### Poisson's ratio and linear thermal expansion coefficient at 300 K across crystals that contain indium

What the table holds is the Poisson's ratio and linear thermal expansion coefficient at 300 K of 14 crystals that contain indium, and every value comes from a PET-OMAD-S calculation run in UPET.

```
crystal             Poisson's ratio  linear thermal expansion at 300 K (×10⁻⁶/K)
InPt3 (Cu3Au type)             0.36                                        10.88
Ga2InSbAs2 (I-4m2)             0.28                                         6.60
ZnAlInSe4 (I-4)                0.25                                        10.62
ScInN2 (I-42d)                 0.36                                         3.21
GaIn2N3 (I-4m2)                0.31                                         4.36
InBAsN (R3m)                   0.28                                         8.23
LaIn3 (Cu3Au type)             0.30                                        19.82
CsInSe2 (I4/mcm)               0.26                                        27.44
In2SbP (R3m)                   0.31                                         7.42
Ga3InN4 (Cm)                   0.29                                         4.03
ZnIn2Te4 (I-4)                 0.27                                         7.88
Sc3InB (Pm-3m)                 0.24                                         6.37
InAgO2 (P6_3/mmc)              0.38                                         7.11
InAs (NiAs type)               0.39                                        19.89
```

As for linear thermal expansion coefficient at 300 K and Poisson's ratio, I can't see a clear link between them in these numbers. Now LaIn3 and InAs are almost equal in linear thermal expansion coefficient at 300 K, 19.82 ×10⁻⁶/K and 19.89 ×10⁻⁶/K, yet their Poisson's ratio differs clearly, 0.30 against 0.39.